## Maximum atomic spin moment and gap between filled and empty levels for a set of point defects in crystals that contain indium

For this report I calculated the maximum atomic spin moment and gap between filled and empty levels of 7 point defects in crystals that contain indium, using HSEsol in the unnamed code, and the results are gathered in the table below. Before these calculations, the structures were relaxed using a different method, PBEsol.

```
crystal,crystal structure,defect,max. spin moment of an atom (μB),gap between filled and empty levels (eV)
YAlIn2O6,R3,25% Ce,0.91,0.798
InCuSe2,I-42d,25% Ti,0.80,0.719
ScInN2,P3m1,"In vacancy, −2% biaxial strain in the (0001) plane, cell of 35 atoms",0.64,0.672
InTe,–,"Hg-doped, sheet, cell of 36 atoms",0.07,0.265
ScInCdO4,R3m,"far pair of N dopants, cell of 28 atoms",0.64,0.000
BaInBO3F2,P-62c,"Zn-doped, cell of 48 atoms",0.21,0.000
LaIn2N3,P-3m1,"La vacancy, cell of 23 atoms",0.40,0.000
```

In most cases a larger maximum atomic spin moment goes with a larger gap between filled and empty levels. ScInCdO4 (far pair of N dopants) goes against this. Its maximum atomic spin moment is larger than that of Hg-doped InTe (0.64 μB against 0.07 μB), yet its gap between filled and empty levels is smaller (0.000 eV against 0.265 eV).